This covers 13 crystals that contain fluorine. For each one the table gives formation energy, band gap and volume per atom, calculated with PBE in VASP.

| crystal | structure | formation energy (eV/atom) | band gap (eV) | volume per atom (Å³) |
|---|---|---|---|---|
| SrMgF4 | Pmn2_1 | -3.583 | 6.05 | 13.04 |
| CaZnF4 | I4_1/a | -3.111 | 5.10 | 13.39 |
| BaPbI2F2 | R-3m | -1.922 | 2.33 | 34.05 |
| Al2FeF9 | P-3m1 | -3.062 | 1.88 | 12.97 |
| Nb3O7F | Cmmm | -2.742 | 1.62 | 12.31 |
| Sc2ZnN2F2 | F-43m | -1.845 | 0.44 | 13.40 |
| V3O2F4 | Pmn2_1 | -2.550 | 0.21 | 11.63 |
| Sb4As2PNF2 | Cm | -0.364 | 0.15 | 23.67 |
| Na2CeTe2F | Cmmm | -1.617 | 0.00 | 31.92 |
| BaInF3 | cubic perovskite | -2.476 | 0.00 | 21.93 |
| Cu2AsF | P-4m2 | -0.427 | 0.00 | 15.86 |
| ZnWF6 | R-3 | -2.210 | 0.00 | 14.25 |
| Ag2IF | R-3m | -0.607 | 0.00 | 20.61 |

Of all these crystals, Sb4As2PNF2 has the highest formation energy and SrMgF4 the lowest. The values are -0.364 eV/atom and -3.583 eV/atom. Formation energy and band gap tend to go opposite ways. Where the formation energy is higher, the band gap is usually smaller.

Compare BaPbI2F2 with V3O2F4. BaPbI2F2 has a higher formation energy (-1.922 eV/atom against -2.550 eV/atom). Its band gap, though, is larger: 2.33 eV against 0.21 eV. Likewise for Sc2ZnN2F2 and BaInF3. For Sc2ZnN2F2 the formation energy is -1.845 eV/atom, for BaInF3 it is -2.476 eV/atom. So Sc2ZnN2F2 has the higher formation energy. But the band gap of Sc2ZnN2F2 (0.44 eV) is larger than that of BaInF3 (0.00 eV). The formation energy is almost equal for CaZnF4 (-3.111 eV/atom) and Al2FeF9 (-3.062 eV/atom). The band gap is not. It is 5.10 eV for CaZnF4 and 1.88 eV for Al2FeF9.